Listed are 15 crystals of four elements with their effective hole mass and mean nearest-neighbour distance, all computed at the WC level in SIESTA 5.4.2.

| crystal | structure | hole mass (mₑ) | mean nearest-neighbour distance (Å) |
|---|---|---|---|
| SrCaPt3O8 | R3m | 2.47 | 2.0780 |
| Sr2ScNbO6 | I4/m | 2.11 | 2.1191 |
| ScGa2BiO6 | R3 | 2.01 | 2.0137 |
| SrTi2PbO6 | P4mm | 1.49 | 2.0739 |
| Mg2Ge5SnO8 | Pm | 0.91 | 1.9994 |
| KMg4AsO3 | P-6m2 | 0.78 | 2.1415 |
| Sc4AlGa3N8 | Cm | 0.62 | 2.1530 |
| Zn3HgSeS3 | P3m1 | 0.33 | 2.3798 |
| MgZnTeSe | Pmm2 | 0.31 | 2.5763 |
| KLiCu2Te2 | P-3m1 | 0.25 | 2.7963 |
| Al6SbAs4P | Cm | 0.24 | 2.4543 |
| Zn3HgSe2S2 | Amm2 | 0.21 | 2.4104 |
| Cd3HgSeS3 | P3m1 | 0.18 | 2.5492 |
| GaInHgTe4 | I-4 | 0.11 | 2.7159 |
| Cs2GeSnBr6 | P4/m | 0.06 | 2.9766 |

The largest mean nearest-neighbour distance belongs to Cs2GeSnBr6 (2.9766 Å), the smallest mean nearest-neighbour distance to Mg2Ge5SnO8 (1.9994 Å). Where the mean nearest-neighbour distance is larger, the effective hole mass is mostly smaller.

SrCaPt3O8 and Mg2Ge5SnO8 run against the tendency. SrCaPt3O8 has the larger mean nearest-neighbour distance, 2.0780 Å against 1.9994 Å, yet the larger effective hole mass, 2.47 mₑ against 0.91 mₑ. The mean nearest-neighbour distance of Sr2ScNbO6 (2.1191 Å) nearly matches that of KMg4AsO3 (2.1415 Å), while the effective hole mass differs clearly, 2.11 mₑ against 0.78 mₑ. These calculations say nothing about whether every crystal listed can be made. Some of them exist only on paper.